**Calculated surface energy, mean nearest-neighbour distance and minimum direct gap for films that contain selenium**

The table below lists the surface energy, mean nearest-neighbour distance and minimum direct gap of 10 films that contain selenium, all calculated with PBEsol in GPAW.

| crystal | crystal structure | film | surface energy (J/m²) | mean nearest-neighbour distance (Å) | minimum direct gap (eV) |
|---|---|---|---|---|---|
| Zn2BeSeS2(010) | Imm2 | 11.1 Å | 0.6 | 2.181 | 2.592 |
| Zn3SeS2(010) | Imm2 | 17.3 Å | 0.5 | 2.314 | 1.879 |
| Zn2CdSeS2(100) | I-4m2 | 7.9 Å | 0.4 | 2.340 | 1.821 |
| AlAgSeS(010) | Cc | 8.2 Å | 0.4 | 2.348 | 1.911 |
| ZnCdSeS(11-20) | P3m1 | 6.1 Å | 0.4 | 2.356 | 2.100 |
| AlInSe3(11-20) | R3c | 6.6 Å | 0.4 | 2.470 | 0.740 |
| Ge2SnSe2S(11-20) | P3m1 | 5.9 Å | 0.4 | 2.480 | 0.709 |
| Sn2SeS3(110) | Imm2 | 5.2 Å | 0.4 | 2.496 | 1.211 |
| MgHgSe2(11-20) | R3m | 6.4 Å | 0.4 | 2.552 | 1.437 |
| Pb6SeS5(10-10) | P-3m1 | 7.3 Å | 0.4 | 2.717 | 0.969 |

The mean nearest-neighbour distance and the surface energy broadly move in opposite directions here, with a larger mean nearest-neighbour distance typically paired with a lower surface energy.